## Band gap and effective electron mass of crystals of four elements

Below are calculated band gap and effective electron mass for 10 crystals of four elements. Method: PBE, program: SIESTA 5.4.2. The crystal structures were relaxed with PBEsol beforehand. No calculation is behind the mean atomic mass. It is read off the formula.

```
crystal             band gap (eV)  electron mass (mₑ)  mean atomic mass (u)
Sr2HfPbO6 (Pmm2)              0.9                 0.2                    66
La4GaAgO8 (C2/m)              1.6                 0.5                    62
Sr2NbBiO6 (Pmm2)              1.3                 1.8                    57
ScInCd3O6 (R3m)               0.6                 0.2                    54
Y2AlInN4 (R3m)                1.0                 0.4                    47
LaYGa2O6 (P4/mmm)             3.1                 0.5                    46
Y2HfSiO7 (Cm)                 4.8                 0.5                    45
BaSrTi2O6 (P4/mmm)            1.8                 0.6                    42
Y2AlGa2N5 (Cm)                1.8                 0.8                    41
LaYAl2O6 (P4/mmm)             3.2                 0.5                    38
```

On the whole, mean atomic mass goes down as band gap goes up: where the band gap is larger, the mean atomic mass tends to be lower. La4GaAgO8 and ScInCd3O6 go against this. La4GaAgO8 has the larger band gap of the two (1.6 eV against 0.6 eV), yet its mean atomic mass is higher: 62 u against 54 u. Y2HfSiO7 and Y2AlGa2N5 are another exception: Y2HfSiO7 has the larger band gap (4.8 eV against 1.8 eV), yet its mean atomic mass is higher (45 u against 41 u). Mean band gap: 2.8 eV for the 5 crystals that contain yttrium, 1.2 eV for all others.